The numbers below are calculated, not measured: mean nearest-neighbour distance, effective hole mass and minimum direct gap for 14 crystals of space group P3m1, obtained with PBE+D3 in GPAW. The mean atomic mass column needs no calculation at all, since the formula fixes it.

| crystal | mean nearest-neighbour distance (Å) | hole mass (mₑ) | minimum direct gap (eV) | mean atomic mass (u) |
|---|---|---|---|---|
| Ga4Te3S | 2.533 | 0.35 | 0.6 | 87 |
| Al2InSb3 | 2.699 | 0.11 | 0.6 | 89 |
| ZnSiN2 | 1.788 | 0.61 | 0.7 | 30 |
| Al3SbAs2 | 2.501 | 0.23 | 0.7 | 59 |
| Al2InAs3 | 2.492 | 0.16 | 0.8 | 66 |
| Zn2CdHgS4 | 2.385 | 0.35 | 0.8 | 72 |
| Zn3CdSe2S2 | 2.410 | 0.35 | 0.8 | 66 |
| AlGaTe2 | 2.589 | 0.29 | 0.9 | 88 |
| ZnPbTe2 | 2.793 | 0.45 | 1.0 | 132 |
| Ca2CdHgS4 | 2.596 | 0.39 | 1.0 | 65 |
| Cd2PbTe3 | 2.870 | 0.55 | 1.2 | 136 |
| SnSeS | 2.648 | 0.66 | 1.3 | 77 |
| Al2InP3 | 2.396 | 0.31 | 1.9 | 44 |
| Al4Se3S | 2.426 | 0.50 | 2.1 | 47 |

The mean nearest-neighbour distance ranges from 1.788 Å for ZnSiN2 up to 2.870 Å for Cd2PbTe3. As a rough rule, crystals with a larger mean nearest-neighbour distance here also tend to have a higher mean atomic mass, though not in every case. Al3SbAs2 and Zn2CdHgS4 go against the trend. The mean nearest-neighbour distance is larger for Al3SbAs2 (2.501 Å versus 2.385 Å), but the mean atomic mass of Al3SbAs2 (59 u) is lower than that of Zn2CdHgS4 (72 u). Ca2CdHgS4 and Ga4Te3S are also an exception. The mean nearest-neighbour distance of Ca2CdHgS4 (2.596 Å) is larger than that of Ga4Te3S (2.533 Å), and still the mean atomic mass of Ca2CdHgS4 (65 u) is lower than the 87 u of Ga4Te3S. A clean example is Al2InP3 2.396 Å, Al2InAs3 2.492 Å, Al2InSb3 2.699 Å: one element runs down its group and the mean nearest-neighbour distance increases steadily.

A word of caution: this kind of calculation says nothing about whether each crystal can actually be made, and some are known only on paper.